## Volume per atom and density of crystals that contain silicon

The table lists 10 crystals that contain silicon together with their volume per atom and density, as calculated with vdW-DF3-opt2 in Quantum ESPRESSO 7.5. The mean atomic mass is given by the formula of each crystal and is not an output of the calculations.

```
crystal                mean atomic mass (u)  volume per atom (Å³)  density (g/cm³)
Si5C (I-4m2)                             25                16.606              2.5
MgSiAs2 (I-42d)                          51                23.796              3.5
ZnCu2SiSe2S2 (C2)                        55                19.478              4.7
ZnAg2SiSe2S2 (C2)                        66                22.278              4.9
AlCo2SiGe2 (P-4m2)                       53                14.118              6.2
AlCo4Si3Ge4 (I-42m)                      53                13.956              6.3
CoSiGe (P4/nmm)                          53                13.793              6.4
ZrNi6Si4 (P-6m2)                         51                12.159              6.9
SiPb2O4 (I4/mmm)                         72                12.819              9.4
PtIrSi (half-Heusler)                   138                15.052             15.3
```

On the whole, the density goes down as the volume per atom goes up, although some crystals may not fit the trend. PtIrSi and CoSiGe go against this. The volume per atom of PtIrSi is larger (15.052 Å³ versus 13.793 Å³), but its density, 15.3 g/cm³, is higher than the 6.4 g/cm³ of CoSiGe. Although the atoms of PtIrSi take up more room than those of CoSiGe, PtIrSi is denser. Its mean atomic mass of 138 u, compared with 53 u for CoSiGe, more than makes up for the larger volume, and that is the whole explanation. A further exception is ZnAg2SiSe2S2 compared with Si5C. Although the volume per atom of ZnAg2SiSe2S2 is larger (22.278 Å³ versus 16.606 Å³), its density is higher (4.9 g/cm³ versus 2.5 g/cm³). In ZnAg2SiSe2S2 the atoms have more room than in Si5C, but they are also heavier on average, 66 u versus 25 u. Because density is mass divided by volume, this heavier mass is what makes ZnAg2SiSe2S2 the denser one. For the 3 crystals that contain germanium, the volume per atom comes to 13.956 Å³ on average, against 17.455 Å³ for the remaining ones.